The following table gives calculated values for 8 crystals of space group R32: the densities of states near the Fermi level, obtained with LDA (VWN) in FLEUR MaX-R8.1. Before these calculations, the structures had been relaxed with r2SCAN. The mean atomic mass is simply worked out from the formula, not obtained from the calculations.

\begin{tabular}{lrr}
\hline
crystal & mean atomic mass (u) & DOS within 0.2 eV of the Fermi level (states/eV per atom) \\
\hline
VW2N3 & 77 & 0.52 \\
VMo2N3 & 47 & 0.52 \\
Au5Pd & 182 & 0.32 \\
AgAu5 & 182 & 0.31 \\
Au5Sn & 184 & 0.28 \\
Cu5Sn & 73 & 0.28 \\
Ag5Sn & 110 & 0.28 \\
Ta2VN3 & 76 & 0.07 \\
\hline
\end{tabular}

No clear connection between the density of states near the Fermi level and the mean atomic mass can be read from this table.